The volume per atom and density of 9 crystals of four elements were computed with PET-OMat-S in UPET. The table collects the results.

| crystal | structure | volume per atom (Å³) | density (g/cm³) |
|---|---|---|---|
| InCd2AgSe4 | I-42m | 29.452 | 5.380 |
| MgSi2GeAs4 | I-4 | 24.238 | 3.878 |
| VPb2SbO6 | Amm2 | 19.146 | 5.925 |
| Fe2CuAuAs2 | P-4m2 | 15.215 | 9.496 |
| Ru8Ge2BP | I4mm | 13.832 | 9.960 |
| Nb2W2CN | P4mm | 13.013 | 12.325 |
| Ni2Ir2SiGe | P-6m2 | 12.780 | 13.048 |
| Ni6Ir2Si3Ge | Pm | 12.145 | 10.181 |
| Zr2HfTi3N6 | C2/m | 10.946 | 7.441 |

Of all entries, InCd2AgSe4 has the largest volume per atom (29.452 Å³). Zr2HfTi3N6 has the smallest (10.946 Å³). There is a tendency for the density to decrease as the volume per atom increases.

An exception is Nb2W2CN. Its volume per atom is larger than that of Zr2HfTi3N6 (13.013 Å³ against 10.946 Å³), but its density is higher: 12.325 g/cm³ against 7.441 g/cm³. Nb2W2CN is denser than Zr2HfTi3N6 despite its larger volume per atom, because its atoms are heavier on average, at 96.58 u against 49.05 u.